# Longitudinal speed of sound and Poisson's ratio for a set of crystals that contain vanadium

This table holds the longitudinal speed of sound and Poisson's ratio that I calculated for 9 crystals that contain vanadium. The calculations were done with r2SCAN in the unnamed plane-wave code.

```
crystal       structure  longitudinal speed of sound (km/s)  Poisson's ratio
Ti2V2Si4As3P       I4mm                               7.477             0.20
TaVB4              Pmma                               8.233             0.20
Mg2VO3             C2/m                               8.927             0.21
VWC              Pmn2_1                               6.648             0.27
TaVC               P3m1                               6.186             0.28
Nb3V3CoRh            R3                               6.382             0.31
TaVC2             P-6m2                               6.638             0.33
VAg3             P4/mmm                               4.096             0.34
VRuGe2          Heusler                               4.736             0.46
```

Crystals with a higher longitudinal speed of sound mostly have a lower Poisson's ratio. This does not hold for TaVC2 and TaVC. Although TaVC2 has the higher longitudinal speed of sound (6.638 km/s against 6.186 km/s), its Poisson's ratio of 0.33 is higher than that of TaVC, 0.28.